## Computed minimum direct gap and formation energy for crystals that contain arsenic

The minimum direct gap and formation energy shown here for 15 crystals that contain arsenic were not measured but calculated, with LDA as implemented in SIESTA.

| crystal | structure | minimum direct gap (eV) | formation energy (eV/atom) |
|---|---|---|---|
| Al4As3P | R3m | 2.1 | -0.520 |
| ZrCoAs | half-Heusler | 2.0 | -0.971 |
| Al2GaAs3 | I-4m2 | 1.3 | -0.439 |
| CaBe2As2 | P-3m1 | 1.3 | -0.657 |
| Sr4As2O | I4/mmm | 1.2 | -1.891 |
| AlIn2AsP2 | Cm | 1.0 | -0.327 |
| Al4SbAsP2 | Cm | 0.8 | -0.431 |
| Ga4As3P | Amm2 | 0.8 | -0.344 |
| AlIn3As2P2 | C2 | 0.7 | -0.292 |
| Ga4As3P | R3m | 0.7 | -0.344 |
| Li2As3 | C2/m | 0.5 | -0.259 |
| SrZn2As2 | P-3m1 | 0.5 | -0.653 |
| In5AsP4 | R3m | 0.4 | -0.200 |
| Al4Sb2AsP | P3m1 | 0.3 | -0.285 |
| AlIn4As3P2 | R3m | 0.3 | -0.259 |

The formation energy and the minimum direct gap tended to move in opposite directions: where the formation energy was higher, the minimum direct gap was usually smaller. A comparison of AlIn2AsP2 and SrZn2As2 gave a contrary result: AlIn2AsP2 had a higher formation energy (-0.327 eV/atom, against -0.653 eV/atom for SrZn2As2), but its minimum direct gap was larger (1.0 eV, against 0.5 eV). The crystals CaBe2As2 and SrZn2As2 had nearly the same formation energy (-0.657 eV/atom and -0.653 eV/atom) but clearly different values of minimum direct gap (1.3 eV and 0.5 eV).

Calculations of this kind did not establish whether all of these crystals could be made, and some of them existed only on paper.